## Crystals of two elements compared by density of states near the Fermi level, Fermi velocity and degree of spin polarisation near the Fermi level

Calculations with WC in FLEUR MaX-R8.1 supplied the density of states near the Fermi level, Fermi velocity and degree of spin polarisation near the Fermi level shown for the 11 crystals of two elements in this table. Before these calculations, each structure was relaxed with PBEsol.

| crystal | DOS within 0.2 eV of the Fermi level (states/eV per atom) | mean Fermi velocity (×10⁵ m/s) | degree of spin polarisation (%) |
|---|---|---|---|
| FeCo (P4/nmm) | 0.82 | 3.639 | 17.32 |
| Fe2Pd (I4/mmm) | 0.81 | 3.498 | 58.75 |
| CoPd (P4/mmm) | 1.21 | 3.305 | 75.06 |
| AlFe (CsCl type) | 1.08 | 3.202 | 73.05 |
| Co3Ni (I4/mmm) | 1.01 | 3.086 | 69.99 |
| Fe3Pt (R-3m) | 0.94 | 3.021 | 45.14 |
| MnFe3 (P2/m) | 1.08 | 2.806 | 42.10 |
| CoSn (CsCl type) | 1.01 | 2.375 | 61.73 |
| CoPd3 (P4/mmm) | 1.56 | 1.995 | 58.09 |
| EuSe (rock salt) | 1.72 | 0.767 | 93.72 |
| ErAs (rock salt) | 8.03 | 0.402 | 95.84 |

- There is a broad tendency for the density of states near the Fermi level to follow the degree of spin polarisation near the Fermi level, so that a higher degree of spin polarisation near the Fermi level mostly comes with a higher density of states near the Fermi level.
- Compare Fe2Pd with MnFe3. The former has the higher degree of spin polarisation near the Fermi level, 58.75 % against 42.10 %, but its density of states near the Fermi level is lower, 0.81 states/eV per atom against 1.08 states/eV per atom.
- Another departure from the trend appears with Co3Ni and CoPd3. Although the degree of spin polarisation near the Fermi level of Co3Ni is higher (69.99 % compared with 58.09 % for CoPd3), its density of states near the Fermi level (1.01 states/eV per atom) is lower than that of CoPd3 (1.56 states/eV per atom).
- The 5 crystals that contain iron have a mean degree of spin polarisation near the Fermi level of 47.27 %, while the remaining ones average 75.74 %.